# Crystals of space group P6/mmm that contain oxygen: density and volume per atom

11 crystals of space group P6/mmm that contain oxygen were calculated with PBE in the unnamed code. The table gives their density and volume per atom. The mean atomic mass is not a calculated result. It follows from the formula.

| crystal | mean atomic mass (u) | density (g/cm³) | volume per atom (Å³) |
|---|---|---|---|
| SrAl3O2 | 33.43 | 3.2 | 17.3 |
| ZnSb2O | 81.22 | 5.9 | 22.7 |
| NaNb2O5 | 36.10 | 3.2 | 18.8 |
| SrTa2O2 | 96.30 | 9.1 | 17.5 |
| Ta2NbO2 | 97.36 | 11.1 | 14.5 |
| Ta4O | 147.96 | 11.6 | 21.2 |
| La2Zr3O | 94.58 | 5.9 | 26.7 |
| SrO | 51.81 | 3.5 | 24.3 |
| TaO | 98.47 | 10.6 | 15.5 |
| YNb2O5 | 44.34 | 3.9 | 18.7 |
| La3HfO | 122.24 | 6.8 | 29.9 |

- Mean density: 10.6 g/cm³ for the 4 entries that contain tantalum, 4.6 g/cm³ for the rest.
- Where the mean atomic mass is higher, the density is usually higher too.
- La3HfO and Ta2NbO2 go against this: La3HfO has the higher mean atomic mass (122.24 u against 97.36 u), yet its density is lower, 6.8 g/cm³ against 11.1 g/cm³.
- La3HfO is less dense than Ta2NbO2 despite its heavier atoms, because each atom takes up more room: 29.9 Å³ compared with 14.5 Å³. With density equal to mean atomic mass over volume per atom, that fully accounts for the result.